Crystals that contain cobalt, computed effective electron mass and band gap

Calculations with WC in FLEUR were carried out for 6 crystals that contain cobalt. The table gives the resulting effective electron mass and band gap. The geometries were not relaxed in these calculations but taken from an earlier relaxation with PBEsol. The mean atomic mass is not a product of the calculations. It is fixed by the chemical formula.

| crystal | electron mass (mₑ) | band gap (eV) | mean atomic mass (u) |
|---|---|---|---|
| TiCoAs (half-Heusler) | 2.8 | 1.4 | 60.57 |
| TiCoSb (half-Heusler) | 2.1 | 1.1 | 76.19 |
| TiCoBi (half-Heusler) | 2.0 | 0.9 | 105.26 |
| NaCoO2 (R-3m) | 1.1 | 0.9 | 28.48 |
| VCoSi (half-Heusler) | 0.3 | 0.5 | 45.99 |
| NbCoSi (half-Heusler) | 0.2 | 0.8 | 59.97 |

A larger band gap generally goes together with a larger effective electron mass in this table. NbCoSi and VCoSi run against this tendency. NbCoSi has the larger band gap of the two (0.8 eV against 0.5 eV), yet its effective electron mass is smaller (0.2 mₑ against 0.3 mₑ). TiCoAs shows the largest effective electron mass, 2.8 mₑ, whereas NbCoSi shows the smallest, 0.2 mₑ.

Band gaps calculated with WC are usually smaller than measured ones.